## Results for crystals of space group Amm2: minimum direct gap, mean nearest-neighbour distance and density

The table lists 20 crystals of space group Amm2 with their minimum direct gap, mean nearest-neighbour distance and density. All values were calculated with LDA in VASP.

| crystal | minimum direct gap (eV) | mean nearest-neighbour distance (Å) | density (g/cm³) |
|---|---|---|---|
| La2I3Cl3 | 1.724 | 2.99 | 5.4 |
| La2I3F3 | 1.956 | 2.65 | 5.4 |
| AlGa3Sb4 | 0.215 | 2.63 | 5.4 |
| In4AsP3 | 0.294 | 2.54 | 5.1 |
| RbNa5S6 | 1.581 | 2.49 | 2.4 |
| AlGa2InAs4 | 0.372 | 2.45 | 5.1 |
| Na5LiS6 | 1.596 | 2.44 | 2.2 |
| AlGa2InP4 | 1.287 | 2.36 | 4.0 |
| Sr2HfPbO6 | 1.589 | 2.15 | 7.7 |
| Sr2TiSnO6 | 2.779 | 2.08 | 5.9 |
| KScSn2O6 | 2.433 | 2.08 | 5.4 |
| Sr2LuNbO6 | 1.671 | 2.07 | 6.5 |
| ZrTiPb2O6 | 2.123 | 2.03 | 8.2 |
| VInPb2O6 | 2.407 | 1.95 | 8.2 |
| KZr2AlO6 | 3.410 | 1.95 | 3.3 |
| KHf2AlO6 | 3.349 | 1.94 | 5.1 |
| ZrHf2SiO8 | 3.497 | 1.90 | 8.1 |
| Li2TaNbO6 | 3.397 | 1.88 | 4.8 |
| YAgS2O8 | 2.786 | 1.60 | 4.5 |
| LiYS2O8 | 5.160 | 1.59 | 3.6 |

On the whole, the minimum direct gap is smaller where the mean nearest-neighbour distance is larger. This is a tendency, not a law. Not every pair follows this. La2I3F3 has a mean nearest-neighbour distance of 2.65 Å, and AlGa2InP4 one of 2.36 Å. The minimum direct gap of La2I3F3 is larger, however, at 1.956 eV compared with 1.287 eV.

La2I3Cl3 and AlGa2InAs4 also run against the tendency. With 2.99 Å, the mean nearest-neighbour distance of La2I3Cl3 is larger than the 2.45 Å of AlGa2InAs4. The minimum direct gap of La2I3Cl3, at 1.724 eV, is larger than that of AlGa2InAs4, at 0.372 eV. The crystals YAgS2O8 and LiYS2O8 have almost equal mean nearest-neighbour distance (1.60 Å and 1.59 Å). Yet their minimum direct gap is clearly different (2.786 eV and 5.160 eV). Consider the 3 crystals that contain gallium. Their mean minimum direct gap is 0.625 eV. The remaining crystals average 2.456 eV.